Shear modulus, bulk modulus and elastic constant C11 across crystals that contain arsenic, computed values

The values in the table are computed ones: the shear modulus, bulk modulus and elastic constant C11 of 9 crystals that contain arsenic, from PW91 runs in VASP.

```
crystal             shear modulus (GPa)  bulk modulus (GPa)  C11 (GPa)
BAs (zinc blende)                 124.7                 132     266.20
AlB2As3 (I-4m2)                    74.9                 101     211.65
AlGa2As3 (I-4m2)                   40.7                  64     125.51
AlAs (wurtzite)                    38.9                  68     124.86
GaAs (wurtzite)                    40.0                  61     120.66
Mg2AsH (P4/mmm)                    38.8                  60     111.50
AlAs (zinc blende)                 40.1                  68     104.46
GaAs (zinc blende)                 40.7                  61      99.84
InAs (zinc blende)                 24.8                  49      70.55
```

A higher bulk modulus is usually found in the crystals with a higher elastic constant C11, although not in every case. An example that breaks the trend is GaAs (wurtzite), which has a higher elastic constant C11 than AlAs (zinc blende) (120.66 GPa and 104.46 GPa) but a bulk modulus that is lower (61 GPa and 68 GPa). A clear example of a group trend is BAs 266.20 GPa, AlAs (zinc blende) 104.46 GPa, GaAs (zinc blende) 99.84 GPa, InAs 70.55 GPa: one element moves down its group, and with each step the elastic constant C11 goes down. BAs has the highest elastic constant C11 in the table, at 266.20 GPa, and InAs has the lowest elastic constant C11, at 70.55 GPa.